## Computed maximum shift of a host atom and outward shift of the neighbours for a set of point defects in crystals that contain nitrogen

For 11 point defects in crystals that contain nitrogen we collect here the maximum shift of a host atom and outward shift of the neighbours, obtained from calculations with PET-OMAD-S in UPET.

```
crystal,crystal structure,defect,max. shift of a host atom (Å),mean outward shift of neighbours (Å)
YScIn2N4,R-3m,"Sc-on-Y antisite, cell of 32 atoms",0.07,-0.068
ZrHf3Ti2N6,C2/m,"Ti-on-Hf antisite (site 1 of 2), cell of 24 atoms",0.04,-0.029
TiTa2Nb2N5,I4/mmm,"N vacancy (next to 2 Ta and 4 Ti), cell of 49 atoms",0.06,-0.012
TaNbN2,Pmm2,"Nb-on-Ta antisite (site 1 of 2), cell of 24 atoms",0.02,0.014
Zr3TiN4,Pm-3m,"Zr-on-Ti antisite, cell of 32 atoms",0.06,0.060
HfTiRuN3,P3m1,"Ti vacancy, cell of 23 atoms",0.14,0.069
ZrTi5N6,P-3m1,"Ti vacancy (site 1 of 3), cell of 47 atoms",0.09,0.073
ScAl3N4,Pm-3m,"Sc-on-Al antisite, cell of 32 atoms",0.09,0.076
HfTi3CN,Amm2,"Ti vacancy (next to 1 C and 2 N), cell of 23 atoms",0.15,0.107
ScN,rock salt,"Sc vacancy, cell of 31 atoms",0.12,0.118
HfMoN2,P-6m2,"Mo vacancy, cell of 31 atoms",0.31,0.160
```

- In this set, no crystal exceeds the Mo vacancy in HfMoN2 in maximum shift of a host atom (0.31 Å), and none falls below the Nb-on-Ta antisite in TaNbN2 (0.02 Å).
- As a rule, crystals with a larger outward shift of the neighbours also tend to have a larger maximum shift of a host atom, though the tendency is not strict.
- The tendency breaks down for the Nb-on-Ta antisite in TaNbN2 and the Sc-on-Y antisite in YScIn2N4: the Nb-on-Ta antisite in TaNbN2 has the larger outward shift of the neighbours of the two (0.014 Å against -0.068 Å), yet its maximum shift of a host atom (0.02 Å) is smaller than that of the Sc-on-Y antisite in YScIn2N4 (0.07 Å).
- Likewise, the Sc-on-Al antisite in ScAl3N4 and the Ti vacancy in HfTiRuN3 do not follow the general pattern: the outward shift of the neighbours is larger for the Sc-on-Al antisite in ScAl3N4 (0.076 Å) than for the Ti vacancy in HfTiRuN3 (0.069 Å), while the maximum shift of a host atom is smaller for the Sc-on-Al antisite in ScAl3N4 (0.09 Å) than for the Ti vacancy in HfTiRuN3 (0.14 Å).